For 8 crystals that contain iridium, the table gives densities. Everything in it was computed with HSE06 in VASP. The mean atomic mass doesn't come out of the calculations at all. It is fixed by the formula.

| crystal | structure | mean atomic mass (u) | density (g/cm³) |
|---|---|---|---|
| Al2Ir | antifluorite | 82 | 8.17 |
| Rh3IrSb4Se4 | R3 | 109 | 9.18 |
| AuIrS2 | R-3m | 113 | 9.78 |
| RhIrSb2Se2 | P2_1 | 116 | 9.79 |
| MgZrInIr | F-43m | 106 | 9.86 |
| ZrIrAs | half-Heusler | 119 | 10.50 |
| AlIr | CsCl type | 110 | 13.65 |
| PtIrSi | half-Heusler | 138 | 15.52 |

- Crystals with a higher density mostly have a higher mean atomic mass as well, though not in every case.
- MgZrInIr doesn't fit that tendency. Its density is higher than that of AuIrS2 (9.86 g/cm³ against 9.78 g/cm³), yet its mean atomic mass is lower (106 u against 113 u).
- Likewise for AlIr and RhIrSb2Se2, the density is higher for AlIr (13.65 g/cm³, compared with 9.79 g/cm³ for RhIrSb2Se2), and still the mean atomic mass of AlIr is lower (110 u, compared with 116 u).
- RhIrSb2Se2 has the heavier atoms but is still the less dense of the two, because they take up more room: 19.690 Å³ per atom against 13.332 Å³ for AlIr. Density is mean atomic mass over volume per atom, so that accounts for it fully.
- Of all the crystals listed, PtIrSi has the highest density and Al2Ir the lowest density: 15.52 g/cm³ and 8.17 g/cm³, respectively.